Calculated values of mean nearest-neighbour distance and formation energy follow for 16 crystals that contain titanium. Method: SevenNet-0. Program: SevenNet.

```
crystal,mean nearest-neighbour distance (Å),formation energy (eV/atom)
LiTiO2 (R3m),2.0680,-2.598
HfTiNb2Si8 (Cm),2.5299,-0.558
CaTiO3 (cubic perovskite),2.1055,-3.124
TiAlO3 (P6_3/mmc),1.9649,-2.743
TiVSi4 (Amm2),2.5045,-0.479
TiZn (CsCl type),2.7241,-0.232
MgTiO3 (C2/m),1.8710,-2.949
PbTiO3 (P4mm),1.9935,-2.363
SrTi2PbO6 (P4/mmm),2.1352,-2.757
TiTaW2 (Pmmm),2.7764,-0.187
Hf2Ti3MoN6 (Cm),2.1230,-1.525
Ti2TaSi2 (P4/mbm),2.5145,-0.776
LiTi2BiO6 (P4/mmm),2.0894,-2.393
HfTiCN (P4/mmm),2.2173,-1.434
Ti2N (CdI2 type),2.0833,-1.367
Sr2ZrTiO6 (P4/mmm),2.1702,-3.187
```

Crystals with a higher formation energy mostly have a larger mean nearest-neighbour distance as well. PbTiO3 and Sr2ZrTiO6 do not fit. With -2.363 eV/atom against -3.187 eV/atom, PbTiO3 has the higher formation energy. Its mean nearest-neighbour distance, 1.9935 Å, is nonetheless smaller than that of Sr2ZrTiO6, 2.1702 Å. The formation energy ranges from -3.187 eV/atom for Sr2ZrTiO6 to -0.187 eV/atom for TiTaW2. The 8 crystals that contain oxygen have a mean formation energy of -2.764 eV/atom. The others average -0.820 eV/atom.